Calculated values of isotopically pure lattice thermal conductivity at 300 K, elastic constant C12 and c-axis thermal expansion coefficient at 300 K for 13 crystals of three elements follow. Method: PBEsol, program: VASP 6.6.1.

\begin{tabular}{lrrrr}
\hline
crystal & structure & lattice thermal conductivity at 300 K, single isotopes (W/(m K)) & C12 (GPa) & c-axis thermal expansion coefficient at 300 K (×10⁻⁶/K) \\
\hline
Al2GaN3 & P3m1 & 137.85 & 119.97 & 3.3 \\
Ga2InP3 & P3m1 & 38.41 & 45.69 & 4.3 \\
GaAlAs2 & P3m1 & 32.78 & 47.74 & 4.6 \\
CaBe2As2 & P-3m1 & 28.73 & 32.35 & 13.4 \\
Al3SbP2 & P3m1 & 25.63 & 45.31 & 2.6 \\
Al2GaN3 & P-3m1 & 19.85 & 120.01 & 8.3 \\
Sc2InN3 & I4/mmm & 15.89 & 85.34 & 8.0 \\
CaHgO2 & R-3m & 15.72 & 38.64 & 2.7 \\
CaMgO2 & R-3m & 15.57 & 81.65 & 11.5 \\
RbLaO2 & R-3m & 4.50 & 57.14 & 20.8 \\
Ca2PBr & R-3m & 2.23 & 23.09 & 27.0 \\
RbLiSe & P4/nmm & 2.04 & 11.13 & 26.2 \\
YTlTe2 & R-3m & 1.27 & 16.93 & 24.0 \\
\hline
\end{tabular}

The isotopically pure lattice thermal conductivity at 300 K is highest for Al2GaN3 (P3m1) at 137.85 W/(m K) and lowest for YTlTe2 at 1.27 W/(m K). Where the isotopically pure lattice thermal conductivity at 300 K is higher, the c-axis thermal expansion coefficient at 300 K is usually smaller. Compare CaBe2As2 with CaHgO2: isotopically pure lattice thermal conductivity at 300 K 28.73 W/(m K) and 15.72 W/(m K), c-axis thermal expansion coefficient at 300 K 13.4 ×10⁻⁶/K and 2.7 ×10⁻⁶/K. Here the higher isotopically pure lattice thermal conductivity at 300 K comes with the larger c-axis thermal expansion coefficient at 300 K.